Table: ionisation energy, electron affinity and band gap of films with (110) faces

The table lists the ionisation energy, electron affinity and band gap of 10 films with (110) faces, calculated with PBE+D3(BJ) in CP2K. Before the present calculations, each structure was relaxed with PBEsol.

```
crystal        crystal structure    film  ionisation energy (eV)  electron affinity (eV)  band gap (eV)
BP(110)              zinc blende  11.2 Å                     5.6                    5.33           0.29
InN(110)             zinc blende  10.6 Å                     5.2                    4.75           0.45
GaCuSe2(110)               I-42d   5.9 Å                     5.2                    4.56           0.66
ZnSe2(110)                  Pa-3   8.8 Å                     5.2                    4.28           0.89
GaP(110)             zinc blende   9.6 Å                     5.3                    4.38           0.94
Ca2ZnN2(110)              I4/mmm  10.0 Å                     3.5                    2.57           0.98
Ga2InAs3(110)             Cmc2_1   8.0 Å                     5.1                    3.76           1.34
MgO(110)               rock salt  22.3 Å                     4.8                    2.63           2.14
Mg3ZnO4(110)              P4/mmm   4.2 Å                     4.9                    2.59           2.33
Rb4HCl3(110)              P4/mmm   6.5 Å                     4.0                    0.83           3.14
```

Crystals with a larger electron affinity tend to have a higher ionisation energy as well, though not without exception. Compare InN(110) and GaP(110): the electron affinity is 4.75 eV for InN(110) and 4.38 eV for GaP(110), so InN(110) has the larger electron affinity. Its ionisation energy is nevertheless lower, at 5.2 eV against 5.3 eV. BP(110) shows the highest ionisation energy in the table (5.6 eV). The lowest ionisation energy belongs to Ca2ZnN2(110) (3.5 eV). Despite a similar electron affinity of 2.57 eV for Ca2ZnN2(110) and 2.59 eV for Mg3ZnO4(110), the two differ in ionisation energy: 3.5 eV against 4.9 eV.